Crystals of space group C2/c that contain sulfur: lattice parameters c

This table covers 7 crystals of space group C2/c that contain sulfur. Their lattice parameters c were calculated in UPET at the PET-MAD-S 1.6 level. The mean atomic mass column is taken from the formulas rather than computed.

```
crystal  c (Å)  mean atomic mass (u)
LaNbS4   6.206                  60.0
SbS2     6.598                  62.0
BaTiS4   5.764                  52.2
Mg2SeS   6.540                  39.9
KSbS2    6.912                  56.2
BaS2     9.070                  67.2
InAuS3   7.375                  81.6
```

In this set, the lattice parameter c is largest for BaS2 (9.070 Å) and smallest for BaTiS4 (5.764 Å). Looking across the table, mean atomic mass and lattice parameter c mostly move together, a higher mean atomic mass usually meaning a larger lattice parameter c. Compare LaNbS4 and Mg2SeS: LaNbS4 has the higher mean atomic mass, 60.0 u against 39.9 u, yet its lattice parameter c of 6.206 Å is smaller than the 6.540 Å found for Mg2SeS.